Calculated density, effective electron mass, effective hole mass and volume per atom of crystals of three elements

We calculated the density, effective electron mass, effective hole mass and volume per atom of 8 crystals of three elements with PBEsol in GPAW and give the results in the table.

| crystal | structure | density (g/cm³) | electron mass (mₑ) | hole mass (mₑ) | volume per atom (Å³) |
|---|---|---|---|---|---|
| RbBSe3 | P2_1/c | 4.2 | 0.896 | 1.0 | 26.3 |
| MgZn2O3 | P3m1 | 4.7 | 0.214 | 0.7 | 11.8 |
| SnSiO3 | R-3 | 4.8 | 0.855 | 0.5 | 13.5 |
| LiInTe2 | I-42d | 4.8 | 0.194 | 0.4 | 32.4 |
| ZrGeO4 | I-4m2 | 5.1 | 0.606 | 5.2 | 12.4 |
| MgCd2Te3 | P3m1 | 5.2 | 0.090 | 0.2 | 33.7 |
| Cu4I3Cl | Cm | 5.6 | 0.176 | 0.5 | 24.6 |
| ZnCdTe2 | P-4m2 | 5.9 | 0.071 | 0.2 | 30.7 |

The highest density in the set belongs to ZnCdTe2 at 5.9 g/cm³, the lowest to RbBSe3 at 4.2 g/cm³. In most cases a crystal whose density is higher than another's has an effective electron mass that is smaller. Compare SnSiO3 and MgZn2O3: the density is 4.8 g/cm³ for SnSiO3 and 4.7 g/cm³ for MgZn2O3, while the effective electron mass is 0.855 mₑ and 0.214 mₑ. So here the higher density goes with the larger effective electron mass.